The following table gives the volume per atom, density and formation energy of 11 crystals of three elements, as calculated in MACE with MACE-MPA-0. The mean atomic mass column follows from the chemical formula and does not depend on the calculations.

| crystal | volume per atom (Å³) | density (g/cm³) | formation energy (eV/atom) | mean atomic mass (u) |
|---|---|---|---|---|
| CsGeI3 (Pnma) | 44.1 | 4.41 | -0.99 | 117.2 |
| Ba4Se3S (Pm-3m) | 36.3 | 4.68 | -2.05 | 102.3 |
| SiGe3Sn6 (R3m) | 30.1 | 5.29 | 0.09 | 95.8 |
| Si3Sn2O10 (Imm2) | 26.5 | 2.01 | -2.34 | 32.1 |
| AlInSe3 (R32) | 23.6 | 5.32 | -0.58 | 75.7 |
| VGe2Sn (Pmm2) | 23.3 | 5.62 | 0.42 | 78.7 |
| Zn3Pt3As2 (Pmm2) | 16.0 | 12.11 | -0.18 | 116.4 |
| SiPb2N4 (Imma) | 12.9 | 9.17 | 0.31 | 71.2 |
| Ni2CuRu (R3m) | 12.1 | 9.68 | 0.15 | 70.5 |
| HfCr2N3 (I4/mmm) | 10.1 | 8.85 | -0.91 | 54.1 |
| LiTiO2 (I4_1/amd) | 9.1 | 3.97 | -2.75 | 21.7 |

The density and the formation energy mostly move in the same direction. A crystal with a higher density usually also has a higher formation energy. Comparing Zn3Pt3As2 with VGe2Sn shows an exception. The density of Zn3Pt3As2 is higher (12.11 g/cm³ against 5.62 g/cm³), while its formation energy is lower (-0.18 eV/atom against 0.42 eV/atom). In the comparison of HfCr2N3 with SiGe3Sn6, the tendency is broken as well. The density is 8.85 g/cm³ for HfCr2N3 and 5.29 g/cm³ for SiGe3Sn6, so HfCr2N3 has the higher density. The formation energy of HfCr2N3 is still lower, with -0.91 eV/atom against 0.09 eV/atom.